# Crystals of space group R-3m: minimum direct gaps

We calculated minimum direct gaps for 12 crystals of space group R-3m. The runs used HSE06@PBE in GPAW. Results are in the table. Before these calculations, the structures were relaxed with r2SCAN. Mean atomic mass is included for reference. It is derived from the formula alone.

| crystal | minimum direct gap (eV) | mean atomic mass (u) |
|---|---|---|
| Li2HCl | 5.1 | 12.58 |
| NaPF4 | 4.6 | 21.66 |
| SnCO4 | 3.7 | 32.45 |
| GeSnO4 | 4.0 | 42.56 |
| NaYS2 | 4.3 | 44.00 |
| Sr2HgB2O6 | 3.2 | 44.86 |
| HfSiO4 | 3.4 | 45.10 |
| K4CdP2 | 1.6 | 47.25 |
| HfGeO4 | 6.2 | 52.52 |
| Al4Br7 | 3.2 | 60.66 |
| SrAs2C | 1.4 | 62.37 |
| CsPt2Te3 | 1.1 | 150.98 |

Sorting by minimum direct gap roughly reverses the order by mean atomic mass. A larger minimum direct gap mostly means a lower mean atomic mass. Compare HfGeO4 and SnCO4. Minimum direct gap: 6.2 eV and 3.7 eV. Mean atomic mass: 52.52 u and 32.45 u. So HfGeO4 has the larger minimum direct gap but the higher mean atomic mass. The minimum direct gap of HfGeO4 is the largest in the set (6.2 eV). The minimum direct gap of CsPt2Te3 is the smallest (1.1 eV).